Crystals of space group R3m: calculated formation energy, density and volume per atom

Below are the formation energy, density and volume per atom for 20 crystals of space group R3m. All values come from PBEsol calculations that I ran in VASP 6.6.1.

```
crystal      formation energy (eV/atom)  density (g/cm³)  volume per atom (Å³)
CaZrPI                            −1.17              4.9                  24.5
Al8Sb4AsP3                        −0.25              3.6                  25.0
In8As4P3N                         −0.10              5.4                  25.3
LiInAsCl                          −0.85              3.7                  25.9
AlW3MoS8                          −0.83              6.8                  17.4
AlGaBi2                            0.08              6.7                  31.9
AlAuTeSe                          −0.25              6.6                  27.1
ZrHf6C4N3                         −1.46             12.5                  11.9
CaAg4SbP                          −0.27              7.5                  19.7
GePb5C4                            1.30              9.3                  20.7
Ca2TiSnO6                         −2.72              4.6                  12.4
AlGaIn3N5                         −0.35              6.2                  13.6
Al3Ga4Sb7                         −0.11              5.0                  28.9
Co3Sn2SeO                         −0.43              8.3                  14.6
BiAs7                              0.05              6.5                  23.3
YSc2In2N5                         −1.12              6.4                  12.3
Cd2Hg5S7                          −0.30              6.8                  25.3
ScAgO2                            −2.23              5.9                  12.9
Zr2HfNbN4                         −1.79              9.3                  11.3
Cd2SnPb2Te5                       −0.31              7.7                  30.3
```

- GePb5C4 has the highest formation energy in the table, at 1.30 eV/atom, and Ca2TiSnO6 the lowest formation energy, at −2.72 eV/atom.
- Formation energy and volume per atom broadly move together. Most crystals with a higher formation energy also have a larger volume per atom.
- I find that GePb5C4 and Cd2SnPb2Te5 break the tendency. GePb5C4 has the higher formation energy (1.30 eV/atom to −0.31 eV/atom), while its volume per atom, 20.7 Å³, is smaller than that of Cd2SnPb2Te5, 30.3 Å³.
- Crystals that contain oxygen (3 of them) average −1.79 eV/atom in formation energy, while the remaining ones average −0.45 eV/atom.

Calculations of this kind cannot tell me whether every crystal here can be made, and some are known only on paper.